## Density and density of states near the Fermi level for a set of crystals that contain vanadium

Calculations with PBEsol in Quantum ESPRESSO provide the density and density of states near the Fermi level of the 13 crystals that contain vanadium shown in the table below.

```
crystal             density (g/cm³)  DOS within 0.2 eV of the Fermi level (states/eV per atom)
VCrB7C (Pm)                     4.4                                                       0.12
VAl (WC type)                   4.6                                                       0.69
VSi (Amm2)                      5.1                                                       0.55
ZrTiV2Si4 (Pmmm)                5.2                                                       0.57
V2PC (P4/mmm)                   5.4                                                       0.75
TiVN2 (P4/mmm)                  5.9                                                       0.63
VWO5 (Amm2)                     6.0                                                       0.38
ZrV4N5 (R-3m)                   6.7                                                       0.70
SrZrVPbO6 (F-43m)               7.0                                                       0.33
TaV4C5 (I4/mmm)                 8.0                                                       0.53
TaVP2 (Pmm2)                    8.6                                                       0.24
Hf2Ti2VN5 (I4/mmm)              9.4                                                       0.48
V3Pb (P6_3/mmc)                 9.5                                                       1.34
```

The density is highest for V3Pb, at 9.5 g/cm³, and lowest for VCrB7C, at 4.4 g/cm³. In these data, knowledge of the density of states near the Fermi level gives little indication of the density.